## Surface energy and band gap across a set of films with (110) faces

Using GPAW at the r2SCAN level, we computed the surface energy and band gap of 12 films with (110) faces. The table collects these results.

```
crystal       crystal structure    film  surface energy (J/m²)  band gap (eV)
Cd3SeS2(110)             Cmc2_1   6.3 Å                   0.41            2.3
ZrHfC2(110)              P4/mmm   4.7 Å                   1.85            0.0
CuBr(110)           zinc blende   8.1 Å                   0.10            1.7
ZnTe(110)           zinc blende  17.1 Å                   0.32            2.1
ZnS(110)            zinc blende  11.6 Å                   0.55            2.9
CaCdAu2(110)            Heusler   4.9 Å                   0.64            0.0
In2Au(110)         antifluorite  11.6 Å                   0.69            0.0
NbN(110)                 I4_1md   4.1 Å                   2.83            0.0
YPtSb(110)         half-Heusler   9.2 Å                   1.23            0.0
AlAs(110)           zinc blende   8.1 Å                   0.85            1.5
BaWO4(110)             I4_1/amd   8.5 Å                   0.44            4.7
Al2Ru(110)               I4/mmm  17.8 Å                   1.88            0.0
```

No crystal in the table exceeds NbN(110) in surface energy (2.83 J/m²), and none falls below CuBr(110) (0.10 J/m²). Crystals with a larger band gap mostly have a lower surface energy, although this is a tendency rather than a strict rule. ZnS(110) and CuBr(110) go against this. The band gap is larger for ZnS(110) (2.9 eV) than for CuBr(110) (1.7 eV), whereas the surface energy of ZnS(110), 0.55 J/m², is higher than that of CuBr(110), 0.10 J/m².